**Crystals of four elements: formation energy and elastic constant C44**

Listed below are the formation energy and elastic constant C44 of 10 crystals of four elements, as calculated in UPET with PET-MAD-S 1.6.

| crystal | structure | formation energy (eV/atom) | C44 (GPa) |
|---|---|---|---|
| Rb2LiBiCl6 | P4/mmm | −1.759 | 8 |
| YSc2Al2N5 | R-3m | −1.749 | 136 |
| ZrHfNb2N4 | P-6m2 | −1.654 | 163 |
| Ba4CdHgSn2 | R-3m | −0.694 | 16 |
| Cd5Hg3SeS7 | P3m1 | −0.595 | 12 |
| Zn5HgTe4Se2 | P3m1 | −0.573 | 19 |
| ZrHfAl4C5 | R3m | −0.561 | 136 |
| AlIn2As2N | I-4m2 | −0.244 | 46 |
| BaAlCuH6 | F-43m | −0.169 | 6 |
| WMoSiC | P3m1 | −0.140 | 183 |

There is no evident relation in this table between the elastic constant C44 of a crystal and its formation energy. Averaged over the 3 crystals that contain mercury, the elastic constant C44 is 16 GPa. For the others, the mean is 97 GPa.